Calculated elastic constant C12 and mean nearest-neighbour distance across crystals with the Heusler structure

We computed elastic constant C12 and mean nearest-neighbour distance with MACE-MPA-0 in MACE 0.3.16 for 11 crystals with the Heusler structure, and the table gives the results.

```
crystal  C12 (GPa)  mean nearest-neighbour distance (Å)
AlCo2Ru      248.7                                 2.53
GaNi2Ru      208.9                                 2.54
MnNi2Ge      161.9                                 2.52
ZnNi2Ge      144.3                                 2.52
HfFe2C       143.2                                 2.45
NiAu2Sn      124.5                                 2.82
MgNi2Sn      101.6                                 2.67
LiPd2Sn       87.7                                 2.75
AgAuHg2       69.2                                 2.98
Mg2AuAs       60.2                                 2.91
Ac2ZnSn       31.5                                 3.48
```

The largest mean nearest-neighbour distance in the table belongs to Ac2ZnSn (3.48 Å), the smallest to HfFe2C (2.45 Å). There is a clear tendency in the table for a larger mean nearest-neighbour distance to come with a lower elastic constant C12. The tendency does not hold for AlCo2Ru and HfFe2C. The mean nearest-neighbour distance is 2.53 Å for AlCo2Ru and 2.45 Å for HfFe2C, while the elastic constant C12 is 248.7 GPa and 143.2 GPa respectively, so the elastic constant C12 of AlCo2Ru is higher. ZnNi2Ge and GaNi2Ru form one more exception. Although GaNi2Ru has the larger mean nearest-neighbour distance (2.54 Å, compared with 2.52 Å for ZnNi2Ge), the elastic constant C12 of GaNi2Ru is higher, at 208.9 GPa against 144.3 GPa. AlCo2Ru and ZnNi2Ge have nearly the same mean nearest-neighbour distance (2.53 Å and 2.52 Å), but clearly different elastic constants C12: 248.7 GPa against 144.3 GPa.